Below are 7 crystals that contain germanium. Their mean nearest-neighbour distance and shear modulus were computed at the SevenNet-l3i5 level with SevenNet 0.13.0. Note on the mass column: it comes from the formula alone, not from the calculations.

| crystal | structure | mean atomic mass (u) | mean nearest-neighbour distance (Å) | shear modulus (GPa) |
|---|---|---|---|---|
| HfTiSi3Ge | C2 | 63.9 | 2.6285 | 68.9 |
| ZnCu2GeTe4 | Ama2 | 96.9 | 2.5926 | 14.0 |
| Pt2SiGe3 | Pn-3m | 106.0 | 2.5791 | 8.5 |
| Cd2Ge2Bi2AsP | P1 | 111.7 | 2.5586 | 8.2 |
| Ni2SiGe | Pmc2_1 | 54.5 | 2.3213 | 49.5 |
| Ge3N4 | Fd-3m | 39.1 | 1.9458 | 136.9 |
| Ge2OF5 | C2/m | 32.0 | 1.8594 | 31.2 |

The mean atomic mass and the shear modulus are roughly opposed here. A higher mean atomic mass generally comes with a lower shear modulus. HfTiSi3Ge and Ge2OF5 run against this tendency. Although HfTiSi3Ge has the higher mean atomic mass (63.9 u, compared with 32.0 u for Ge2OF5), its shear modulus of 68.9 GPa is higher than the 31.2 GPa of Ge2OF5.